In the following table, 8 crystals that contain aluminium are compared by their band gaps, as calculated with LDA in Quantum ESPRESSO. Structural relaxation preceded the calculations and was carried out with PBE. The chemical formula fixes the mean atomic mass, so this quantity requires no calculation.

\begin{tabular}{lrrr}
\hline
crystal & structure & mean atomic mass (u) & band gap (eV) \\
\hline
Al4InBN6 & P3m1 & 26.5 & 1.255 \\
ScAlGa2O6 & Cm & 30.7 & 2.634 \\
YAlO3 & R-3c & 32.8 & 5.024 \\
SrZrAl2O6 & I-42m & 32.9 & 2.792 \\
AlGa2N3 & Imm2 & 34.7 & 2.290 \\
MnAl2Ni & P4/mmm & 41.9 & 0.000 \\
AlMo6Si & Pm-3 & 78.8 & 0.000 \\
LaAlPt2Si & P4/nmm & 116.8 & 0.000 \\
\hline
\end{tabular}

The 3 crystals that contain oxygen have a mean band gap of 3.483 eV, compared with 0.709 eV for the rest. In most cases, a crystal with a larger band gap than another has the lower mean atomic mass of the two. Compared with Al4InBN6, SrZrAl2O6 has a larger band gap (2.792 eV versus 1.255 eV) but a higher mean atomic mass (32.9 u versus 26.5 u), contrary to the general pattern. Whether every one of these crystals can actually be made is not settled by such calculations. Some are known only on paper.